Crystals with the Heusler structure that contain copper: density and lattice parameter a

The 11 crystals with the Heusler structure that contain copper in the table below are compared by their density and lattice parameter a. Every entry is a calculated value, obtained with r2SCAN as implemented in GPAW 26.7.0.

```
crystal,density (g/cm³),a (Å)
LiCu2Si,5.74,5.724
Al2CoCu,6.05,5.787
TiAlCu2,6.24,5.990
ScInCu2,7.39,6.366
YInCu2,7.66,6.596
TiInCu2,8.07,6.201
Cu2AgGe,8.96,6.110
CuAg2Sn,9.44,6.542
CuPd2Sn,10.60,6.279
CuHg2Bi,12.10,7.179
CuAu2Bi,14.13,6.791
```

The spread in lattice parameter a is bounded by LiCu2Si, at 5.724 Å, and CuHg2Bi, at 7.179 Å. Crystals with a larger lattice parameter a tend, on the whole, to have a higher density as well. The tendency does not hold everywhere. For ScInCu2, the lattice parameter a is 6.366 Å, above the 6.110 Å of Cu2AgGe, but the density of ScInCu2, 7.39 g/cm³, is lower than that of Cu2AgGe, 8.96 g/cm³.